The following table gives the calculated density of states near the Fermi level and work function of 18 films with (110) faces. The calculations were carried out with LDA in SIESTA 5.4.2. The crystal structures had been relaxed beforehand with PBEsol.

\begin{tabular}{lrrrr}
\hline
crystal & crystal structure & film & DOS within 0.2 eV of the Fermi level (states/eV per atom) & work function (eV) \\
\hline
TiCo(110) & CsCl type & 6.2 Å & 0.77 & 4.0 \\
TiW6(110) & C2/m & 8.6 Å & 0.80 & 4.4 \\
Co2NiMo2(110) & I4/mmm & 7.4 Å & 1.50 & 4.4 \\
Al2NiRu(110) & P4/mmm & 4.2 Å & 0.85 & 4.9 \\
Ti2N(110) & I4\_1/amd & 5.8 Å & 0.99 & 2.9 \\
MnFeNi2(110) & Pmmm & 6.0 Å & 1.32 & 4.8 \\
LiGaPd2(110) & Heusler & 4.2 Å & 0.36 & 4.3 \\
Ni3Pd(110) & Pmmm & 4.1 Å & 2.04 & 5.4 \\
ScVGe4(110) & F222 & 6.5 Å & 0.59 & 4.2 \\
TiWSi2Ge2(110) & F222 & 4.1 Å & 0.55 & 4.3 \\
VNi2(110) & Immm & 4.1 Å & 0.78 & 4.8 \\
AlFe3(110) & Fm-3m & 6.0 Å & 1.05 & 4.8 \\
AgW4(110) & I4/mmm & 4.6 Å & 0.97 & 4.8 \\
TiMoN(110) & Imma & 4.5 Å & 0.98 & 3.4 \\
Al13Co6Ni3Ir6Si2(110) & – & 8 Å, Si at the surface & 0.51 & 4.6 \\
MnAu4(110) & I4/m & 13.6 Å & 0.41 & 5.0 \\
LiMgSn(110) & half-Heusler & 4.5 Å & 0.78 & 3.1 \\
AlPt(110) & P4/mmm & 18.1 Å & 0.34 & 5.0 \\
\hline
\end{tabular}

No clear relation between the density of states near the Fermi level and the work function can be discerned in this table. Of the crystals listed, 6 contain nickel. Their mean density of states near the Fermi level is 1.17 states/eV per atom, against 0.72 states/eV per atom for the others. Of all entries, the density of states near the Fermi level of Ni3Pd(110) is the highest, with 2.04 states/eV per atom. The density of states near the Fermi level of AlPt(110) is the lowest, with 0.34 states/eV per atom. A nearly equal density of states near the Fermi level is found for AgW4(110) (0.97 states/eV per atom) and TiMoN(110) (0.98 states/eV per atom), whereas the work function is 4.8 eV for the former and 3.4 eV for the latter.